**Computed density and formation energy for a set of crystals of four elements**

This entry collects density and formation energy for 10 crystals of four elements. The values come from LDA calculations carried out in GPAW 26.7.0. Mean atomic masses are taken from the chemical formula rather than from the calculations.

| crystal | structure | mean atomic mass (u) | density (g/cm³) | formation energy (eV/atom) |
|---|---|---|---|---|
| Y3Al3Ni2Pd | P-6 | 63.50 | 5.983 | -0.74 |
| Zr2HfTiO8 | Pmm2 | 44.73 | 7.162 | -3.70 |
| YScIn2N4 | Pmm2 | 52.44 | 7.105 | -1.07 |
| MgZnHgS3 | P3m1 | 64.41 | 4.958 | -0.87 |
| BaSrCu2Ge6 | Amm2 | 78.78 | 6.714 | -0.41 |
| YInAg3Au | R3m | 120.72 | 10.664 | -0.37 |
| MgCdPb2P4 | I-4 | 84.38 | 5.491 | 0.00 |
| AlB2PN2 | P3m1 | 17.93 | 3.194 | -0.80 |
| TiTaAlRu | P4mm | 89.22 | 9.722 | -0.32 |
| ZrSiGe2O8 | Cmm2 | 32.71 | 5.642 | -2.62 |

The formation energy is highest for MgCdPb2P4, at 0.00 eV/atom, and lowest for Zr2HfTiO8, at -3.70 eV/atom. The formation energy and the mean atomic mass tend to go up and down together across the table. The tendency does not hold for Zr2HfTiO8 and AlB2PN2. Although Zr2HfTiO8 has a higher mean atomic mass (44.73 u, against 17.93 u for AlB2PN2), its formation energy of -3.70 eV/atom is lower than the -0.80 eV/atom of AlB2PN2.